**Films that contain hafnium, calculated density of states near the Fermi level and mean nearest-neighbour distance**

Density of states near the Fermi level and mean nearest-neighbour distance were calculated for 19 films that contain hafnium with PBE in the unnamed code and are collected below.

\begin{tabular}{lrrrr}
\hline
crystal & crystal structure & film & DOS within 0.2 eV of the Fermi level (states/eV per atom) & mean nearest-neighbour distance (Å) \\
\hline
Hf3TiC2N2(110) & P4mm & 9.1 Å & 0.20 & 2.16 \\
HfSi2(110) & Cmcm & 14.3 Å & 0.35 & 2.54 \\
HfTi3CN3(11-20) & R3m & 7.7 Å & 0.40 & 2.05 \\
Hf3PdSi4(100) & – & 14 Å, Pd at the surface & 0.41 & 2.54 \\
HfVSi4(010) & Amm2 & 7.1 Å & 0.42 & 2.48 \\
HfTa2Mo2C5(110) & C2/m & 5.9 Å & 0.44 & 2.03 \\
HfVWC3(11-20) & P3m1 & 7.8 Å & 0.45 & 2.05 \\
ZrHfSi2(100) & P2\_1/m & 15.9 Å & 0.46 & 2.61 \\
Hf3Ti2N5(100) & C2/m & 13.6 Å & 0.48 & 2.12 \\
HfTa3V2C6(11-20) & – & 9 Å, Hf at the surface & 0.48 & 2.13 \\
HfW5N6(10-10) & P-31m & 13.0 Å & 0.54 & 2.14 \\
ZrHf3CN3(11-20) & R3m & 4.9 Å & 0.54 & 2.19 \\
HfTiMo2C4(010) & C2/m & 7.8 Å & 0.58 & 2.08 \\
HfNbAlC(11-20) & P-3m1 & 4.8 Å & 0.67 & 2.30 \\
HfTa2C3(001) & Immm & 4.8 Å & 0.67 & 2.21 \\
HfWO4(010) & Cmmm & 10.5 Å & 0.68 & 2.00 \\
HfTiSi2(010) & Pmc2\_1 & 10.3 Å & 0.70 & 2.52 \\
Hf3TaCdPt(100) & – & 12 Å, Ta at the surface & 1.21 & 2.79 \\
HfTi3(110) & P4/mmm & 8.5 Å & 1.61 & 2.76 \\
\hline
\end{tabular}

Mean nearest-neighbour distance and density of states near the Fermi level show no consistent trend here. The largest mean nearest-neighbour distance belongs to Hf3TaCdPt(100) (2.79 Å) and the smallest to HfWO4(010) (2.00 Å).